**Calculated effective electron mass and density across crystals of space group I-4m2**

Calculations with PBEsol in Quantum ESPRESSO 7.5 supplied the effective electron mass and density shown here for 11 crystals of space group I-4m2.

```
crystal     electron mass (mₑ)  density (g/cm³)
AlGa4SbAs4               0.030             5.07
AlGa4As4P                0.062             4.77
Al2GaSb3                 0.072             4.68
Cd2PbS3                  0.288             5.26
Be4CdSe3S2               0.342             4.24
TiSiSn2O8                0.432             5.38
ScTaO4                   0.481             6.17
HfGeO4                   0.503             7.09
LiLaTa2O7                0.505             6.98
HfTiO4                   0.763             6.36
LaTi2TaO8                1.057             5.81
```

Across the table, density mostly increases along with effective electron mass, so a larger effective electron mass tends to mean a higher density. For Be4CdSe3S2 (effective electron mass 0.342 mₑ, density 4.24 g/cm³) and AlGa4SbAs4 (effective electron mass 0.030 mₑ, density 5.07 g/cm³), the tendency fails: the larger effective electron mass belongs to Be4CdSe3S2, yet its density is lower. Splitting the table, the 3 crystals that contain gallium average 0.055 mₑ in effective electron mass, while the others average 0.546 mₑ.